# Maximum atomic spin moments across crystals that contain magnesium

The table lists the maximum atomic spin moments of 6 crystals that contain magnesium, which we calculate with LDA in VASP. A relaxation with PBE provides the crystal structures used here. The calculations do not produce the mean atomic mass, which follows from the chemical formula.

| crystal | structure | max. spin moment of an atom (μB) | mean atomic mass (u) |
|---|---|---|---|
| MgCr2O4 | Cmcm | 2.617 | 27.5 |
| Y4MgScFe2 | R-3m | 1.683 | 67.1 |
| MgMn6Sn6 | P6/mmm | 2.259 | 82.0 |
| MgRuO3 | R3c | 0.000 | 34.7 |
| MgTi2CoO6 | R3 | 2.476 | 27.5 |
| Li2MgMn3O8 | R-3m | 2.725 | 23.6 |

The largest maximum atomic spin moment belongs to Li2MgMn3O8, with 2.725 μB. At the other end, the maximum atomic spin moment of MgRuO3 is smallest, with 0.000 μB. A higher mean atomic mass largely goes together with a smaller maximum atomic spin moment, though not for every pair of crystals. MgMn6Sn6 departs from this trend: its mean atomic mass is higher than that of MgRuO3 (82.0 u against 34.7 u), yet its maximum atomic spin moment is larger (2.259 μB against 0.000 μB).